Listed here are 12 point defects in crystals that contain fluorine together with their gap between filled and empty levels and maximum atomic spin moment. All values were obtained from HSE06@PBE calculations carried out in GPAW. The geometries come from an earlier relaxation with PBEsol.

| crystal | crystal structure | defect | gap between filled and empty levels (eV) | max. spin moment of an atom (μB) |
|---|---|---|---|---|
| MgF2 | P4_2/mnm | O-doped, −1% biaxial strain in the (001) plane, cell of 24 atoms | 4.310 | 0.5 |
| CdF2 | I4/mmm | 4.17% O, −1.2% biaxial strain in the (001) plane | 2.533 | 0.4 |
| SrCaF4 | R-3m | F interstitial, cell of 25 atoms | 2.558 | 0.4 |
| NaAgF2 | Pm | 8.33% O | 1.839 | 0.4 |
| PbF2 | Immm | Ga-doped, +1.6% biaxial strain in the (110) plane, cell of 24 atoms | 1.709 | 0.3 |
| CsAs4F13 | I-4 | F vacancy (site 2 of 4), cell of 35 atoms | 2.700 | 0.3 |
| KSrCO3F | P-6m2 | P-doped, cell of 42 atoms | 1.877 | 0.3 |
| AlTlF4 | I4/mcm | O-doped, cell of 24 atoms | 1.487 | 0.3 |
| NaInF4 | R-3m | Cd-doped, cell of 24 atoms | 1.004 | 0.2 |
| PH4F | P6_3mc | F vacancy, cell of 35 atoms | 2.230 | 0.2 |
| Sr3CaHF7 | Amm2 | F vacancy (site 4 of 5), cell of 23 atoms | 1.260 | 0.0 |
| CaBrF | P4/nmm | Br vacancy, cell of 23 atoms | 0.615 | 0.0 |

In most cases, a crystal with a larger gap between filled and empty levels than another also has the larger maximum atomic spin moment of the two. The tendency does not hold for the F vacancy in CsAs4F13 and NaAgF2 with 8.33% O: the F vacancy in CsAs4F13 has the larger gap between filled and empty levels of the two, 2.700 eV against 1.839 eV, but its maximum atomic spin moment, 0.3 μB, is smaller than that of NaAgF2 with 8.33% O, 0.4 μB. Of the crystals listed, O-doped MgF2 has the largest gap between filled and empty levels, at 4.310 eV, and the Br vacancy in CaBrF has the smallest, at 0.615 eV.